Results for films with (001) faces: net spin moment per atom and work function

We ran LDA calculations in CP2K for 9 films with (001) faces, and the table gives their net spin moment per atom and work function. Before these calculations, the structures were relaxed with PBE.

```
crystal        crystal structure                    film  net moment per atom (μB)  work function (eV)
Ti3Se2O4(001)                  –  9 Å, Se at the surface                      0.09               5.548
Ti2MnTe6(001)                  –  8 Å, Ti at the surface                      0.33               5.181
MnTe2(001)                     –  8 Å, Mn at the surface                      1.02               5.175
MnP(001)                    Pnma                   5.9 Å                      1.11               5.156
MnCr2Te6(001)                  –  8 Å, Cr at the surface                      0.81               5.117
FeB(001)                    Pnma                   6.0 Å                      0.93               4.829
MnSi(001)                  P2_13                   4.5 Å                      1.17               4.419
Fe(001)                      bcc                   7.1 Å                      2.73               3.375
MnO(001)               rock salt                   8.9 Å                      2.44               2.879
```

- Crystals with a larger work function mostly have a smaller net spin moment per atom.
- The tendency does not hold for MnTe2(001) and MnCr2Te6(001). The work function of MnTe2(001) is larger, at 5.175 eV against 5.117 eV, but its net spin moment per atom is larger: 1.02 μB against 0.81 μB.
- The same happens for MnP(001) and FeB(001). Although MnP(001) has the larger work function of the two (5.156 eV for MnP(001), 4.829 eV for FeB(001)), its net spin moment per atom is larger, with 1.11 μB against 0.93 μB for FeB(001).
- No crystal here exceeds the work function of Ti3Se2O4(001), which is 5.548 eV, and none falls below that of MnO(001), which is 2.879 eV.